**Table of lattice parameter a and density: crystals of space group I422**

The table lists the lattice parameter a and density of 13 crystals of space group I422, calculated with SevenNet-0 in SevenNet 0.13.0. The column of mean atomic mass is taken from the formula alone.

```
crystal     a (Å)  density (g/cm³)  mean atomic mass (u)
NiHgPb4      7.60           11.543                181.35
YIn3Te4      8.00            6.396                117.97
HgRhPb4      7.51           11.994                188.72
YGa3Te4      8.10            5.974                101.06
ZnCdCu2F8    5.31            5.266                 38.07
MnAl4Cu      5.80            4.132                 37.74
In4CuAg      6.86            7.939                105.12
CaPbB4C4     5.35            4.848                 33.86
SrCaNi8Sn4   7.82            7.478                 76.58
CoHgPb4      7.53           11.613                181.39
MnRuSn4      6.53            8.546                105.14
YAl3Te4      8.09            5.096                 85.03
MnFeSn4      6.54            8.450                 97.60
```

The density ranges from 4.132 g/cm³ for MnAl4Cu to 11.994 g/cm³ for HgRhPb4. Where the mean atomic mass is higher, the density tends to be higher too.

The trend fails for YIn3Te4 against MnFeSn4. With the higher mean atomic mass (117.97 u against 97.60 u), YIn3Te4 has the lower density (6.396 g/cm³ against 8.450 g/cm³). Although the atoms of YIn3Te4 are heavier, its volume per atom of 30.6 Å³, against 19.2 Å³ for MnFeSn4, makes it the less dense of the two. For YAl3Te4 5.096 g/cm³, YGa3Te4 5.974 g/cm³, YIn3Te4 6.396 g/cm³, where only one element changes down its group, the density climbs at each step. The 3 crystals that contain mercury average 11.717 g/cm³ in density, the others 6.412 g/cm³.

Some of these crystals exist only on paper, and calculations like these do not show which of them can be made.